A comparison of effective electron masses for crystals that contain germanium

Using LAK in VASP 6.6.1, the effective electron masses were calculated for 16 crystals that contain germanium, and these values make up the table below. These calculations start from crystal structures which had been relaxed with PBE beforehand. Unlike the other columns, the mean atomic mass was not calculated but taken from the formula of each crystal.

<table>
<tr><th>crystal</th><th>structure</th><th>mean atomic mass (u)</th><th>electron mass (mₑ)</th></tr>
<tr><td>Si2GeO6</td><td>C222</td><td>25.0</td><td>0.5</td></tr>
<tr><td>Mg2TiGeO6</td><td>R3</td><td>26.5</td><td>1.6</td></tr>
<tr><td>SiGeO4</td><td>Pmmm</td><td>27.5</td><td>0.4</td></tr>
<tr><td>MgGeO3</td><td>I4/mcm</td><td>29.0</td><td>0.3</td></tr>
<tr><td>TiGe2O6</td><td>C2</td><td>32.1</td><td>1.1</td></tr>
<tr><td>GeSn2C3N8</td><td>Pm</td><td>32.7</td><td>0.2</td></tr>
<tr><td>GeO2</td><td>rutile</td><td>34.9</td><td>0.2</td></tr>
<tr><td>SiGeSn2O8</td><td>C2</td><td>38.8</td><td>0.5</td></tr>
<tr><td>Ge3N4</td><td>P31c</td><td>39.1</td><td>0.3</td></tr>
<tr><td>SiGe3S8</td><td>C2</td><td>41.9</td><td>0.7</td></tr>
<tr><td>GeSnO4</td><td>Pnc2</td><td>42.6</td><td>0.2</td></tr>
<tr><td>GeSnO4</td><td>P2_1/c</td><td>42.6</td><td>0.2</td></tr>
<tr><td>SiGePbO6</td><td>P2</td><td>44.9</td><td>0.6</td></tr>
<tr><td>ZrHfGe2O8</td><td>I-4</td><td>45.2</td><td>1.0</td></tr>
<tr><td>HfGeO4</td><td>Pnc2</td><td>52.5</td><td>0.5</td></tr>
<tr><td>Mg2Ge2As3P</td><td>C2</td><td>56.2</td><td>0.1</td></tr>
</table>

At 1.6 mₑ, the effective electron mass of Mg2TiGeO6 is the largest in the table, whereas Mg2Ge2As3P has the smallest effective electron mass, with 0.1 mₑ. The mean atomic mass does not follow the effective electron mass in any obvious pattern across this set of crystals.